Results for crystals that contain scandium: band gaps

The table lists the band gaps of 7 crystals that contain scandium, calculated with PBE in SIESTA. The geometries come from an earlier relaxation with PBEsol. The column of mean atomic mass follows from the chemical formula and was not calculated.

```
crystal	structure	mean atomic mass (u)	band gap (eV)
Sc3Al3InN7	I4mm	30.6	0.31
ScV2AgO6	P4/mmm	35.1	0.00
Sc2GaBN4	Imm2	28.3	0.00
Sr2ScBiO6	P4/mmm	52.5	0.00
LaMgScO4	I4mm	38.9	2.83
ScNbGe2O8	I-4	34.3	2.91
Sc6InN7	C2/m	34.5	0.49
```

Knowing the mean atomic mass of a crystal here says little about its band gap. A mean band gap of 1.44 eV is found for the 4 crystals that contain oxygen, compared with 0.27 eV for the rest.

With PBE, calculated band gaps tend to fall below the measured values.